Calculations with LDA, carried out in VASP 6.6.1, provided the minimum direct gap, volume per atom and effective electron mass of the 10 crystals of four elements given in the table.

```
crystal,minimum direct gap (eV),volume per atom (Å³),electron mass (mₑ)
BaCaHf2O6 (Pm),3.674,13.7,0.519
BaZr2PbO6 (Pmm2),3.562,14.3,0.661
SiSnCO6 (P2),2.700,12.6,0.652
LaScAl2O6 (P4/mmm),2.493,9.8,0.719
CaMgFeH6 (F-43m),1.480,7.9,0.854
K2LiBiCl6 (P4/mmm),1.352,28.0,0.187
YAlGaN3 (P3m1),1.349,10.4,0.378
WMoSe2S2 (P-6m2),1.246,18.3,0.477
Zn3TeSeS (Imm2),1.066,22.4,0.107
MgCd3Te2Se2 (P3m1),0.431,30.0,0.076
```

The volume per atom is largest for MgCd3Te2Se2 (30.0 Å³) and smallest for CaMgFeH6 (7.9 Å³). The volumes per atom and effective electron masses in the table are broadly anticorrelated: crystals with a larger volume per atom mostly show a smaller effective electron mass. Counter to this tendency, the effective electron mass of BaZr2PbO6 (0.661 mₑ) is larger than that of YAlGaN3 (0.378 mₑ), even though the volume per atom of BaZr2PbO6 is larger (14.3 Å³ vs 10.4 Å³). Averaged over the 3 crystals that contain selenium, the volume per atom is 23.6 Å³. For the other crystals, the average is 13.8 Å³.